For this table we took 7 crystals of space group P4/mmm that contain nitrogen and ran revTPSS calculations in VASP to get their density of states near the Fermi level, Fermi velocity and lattice parameter c. The mean atomic mass column came from the formulas, not from the calculations.

<table>
<tr><th>crystal</th><th>DOS within 0.2 eV of the Fermi level (states/eV per atom)</th><th>mean atomic mass (u)</th><th>mean Fermi velocity (×10⁵ m/s)</th><th>c (Å)</th></tr>
<tr><td>NbRuN2</td><td>0.462</td><td>55</td><td>4.4</td><td>4.316</td></tr>
<tr><td>MoSiN2</td><td>0.554</td><td>38</td><td>6.0</td><td>4.330</td></tr>
<tr><td>ZrTiCN</td><td>0.321</td><td>41</td><td>6.3</td><td>4.435</td></tr>
<tr><td>HfMoN2</td><td>0.629</td><td>76</td><td>5.1</td><td>4.440</td></tr>
<tr><td>ZrHfN2</td><td>0.311</td><td>74</td><td>10.1</td><td>4.544</td></tr>
<tr><td>Hf2CN</td><td>0.215</td><td>96</td><td>9.1</td><td>4.564</td></tr>
<tr><td>ZrGeN2</td><td>0.392</td><td>48</td><td>7.1</td><td>4.625</td></tr>
</table>

On the whole, Fermi velocity and lattice parameter c moved together here. Where the Fermi velocity was higher, the lattice parameter c was mostly larger. ZrHfN2 and ZrGeN2 were among the cases that broke the trend. With 10.1 ×10⁵ m/s, ZrHfN2 had a Fermi velocity that was higher than the 7.1 ×10⁵ m/s of ZrGeN2, and still its lattice parameter c of 4.544 Å was smaller than the 4.625 Å of ZrGeN2.